We ran LDA calculations in VASP on 11 crystals of two elements, and what you see in the table are the resulting density and volume per atom.

| crystal | structure | density (g/cm³) | volume per atom (Å³) |
|---|---|---|---|
| TeO2 | P4_12_12 | 6.5 | 13.69 |
| Al5Os3 | R-3m | 10.5 | 13.94 |
| CuAu | R-3m | 15.3 | 14.16 |
| Ti3Ta | Fm-3m | 8.3 | 16.14 |
| Ti3Nb | Cu3Au type | 6.0 | 16.35 |
| RhTe | NiAs type | 10.0 | 19.11 |
| PtSb | rock salt | 13.1 | 20.08 |
| WS3 | ReO3 type | 4.7 | 24.53 |
| CaMg | P-3m1 | 1.8 | 29.90 |
| Ca3Mg | P-6m2 | 1.8 | 34.20 |
| CsRb | Cmmm | 2.1 | 86.32 |

There's a tendency here in the other direction. Where the volume per atom is larger, the density is usually lower. If you compare PtSb with TeO2, it goes against the trend. PtSb has the larger volume per atom (20.08 Å³ against 13.69 Å³), and still its density (13.1 g/cm³) is higher than that of TeO2 (6.5 g/cm³). Why is PtSb denser than TeO2 when its atoms take up more room? Because its mean atomic mass is 158.4 u, against 53.2 u for TeO2. Density is mass over volume, so the heavier atoms more than make up for the extra space.